This memo reports the defect formation energy, maximum shift of a host atom and outward shift of the neighbours of 8 point defects in crystals that contain germanium. All values were calculated with rVV10 using the unnamed plane-wave code.

```json
[
  {"crystal": "Ge2SnPbSe4", "crystal structure": "Pm", "defect": "Pb vacancy, cell of 31 atoms", "defect formation energy (eV)": 2.2, "max. shift of a host atom (Å)": 1.1, "mean outward shift of neighbours (Å)": -0.1},
  {"crystal": "Ge2Sb2Te5", "crystal structure": "P-3m1", "defect": "Te vacancy (next to 6 Ge), cell of 35 atoms", "defect formation energy (eV)": 2.1, "max. shift of a host atom (Å)": 0.2, "mean outward shift of neighbours (Å)": 0.0},
  {"crystal": "GeBi4Te7", "crystal structure": "P-3m1", "defect": "Te vacancy (site 1 of 4), cell of 35 atoms", "defect formation energy (eV)": 1.7, "max. shift of a host atom (Å)": 0.2, "mean outward shift of neighbours (Å)": -0.2},
  {"crystal": "GeSe", "crystal structure": "Pnma", "defect": "Ge vacancy, +2% biaxial strain in the (100) plane, cell of 31 atoms", "defect formation energy (eV)": 1.2, "max. shift of a host atom (Å)": 0.4, "mean outward shift of neighbours (Å)": -0.1},
  {"crystal": "GeBiSbTe4", "crystal structure": "R3m", "defect": "Te-on-Bi antisite, cell of 28 atoms", "defect formation energy (eV)": 1.1, "max. shift of a host atom (Å)": 0.2, "mean outward shift of neighbours (Å)": 0.0},
  {"crystal": "Ge2SnSb6Te9S3", "crystal structure": "Cm", "defect": "Te-on-Sb antisite (site 2 of 4), cell of 42 atoms", "defect formation energy (eV)": 1.0, "max. shift of a host atom (Å)": 0.3, "mean outward shift of neighbours (Å)": 0.1},
  {"crystal": "Sc2GeTe2Se2", "crystal structure": "R3m", "defect": "Se-on-Ge antisite, cell of 28 atoms", "defect formation energy (eV)": 0.8, "max. shift of a host atom (Å)": 0.3, "mean outward shift of neighbours (Å)": 0.2},
  {"crystal": "GeBiSbS4", "crystal structure": "R3m", "defect": "Ge-on-Bi antisite, cell of 28 atoms", "defect formation energy (eV)": 0.2, "max. shift of a host atom (Å)": 0.3, "mean outward shift of neighbours (Å)": 0.0}
]
```

The outward shift of the neighbours ranges from -0.2 Å for the Te vacancy in GeBi4Te7 to 0.2 Å for the Se-on-Ge antisite in Sc2GeTe2Se2. In general, crystals with a higher defect formation energy have a smaller outward shift of the neighbours, although the relation is not strict. One exception is the Te vacancy in Ge2Sb2Te5, compared with the Ge vacancy in GeSe. Although the defect formation energy of the Te vacancy in Ge2Sb2Te5 is higher (2.1 eV against 1.2 eV), its outward shift of the neighbours (0.0 Å) is larger than that of the Ge vacancy in GeSe (-0.1 Å). Only neutral defects are considered here. Atoms added or removed are exchanged with the pure elements.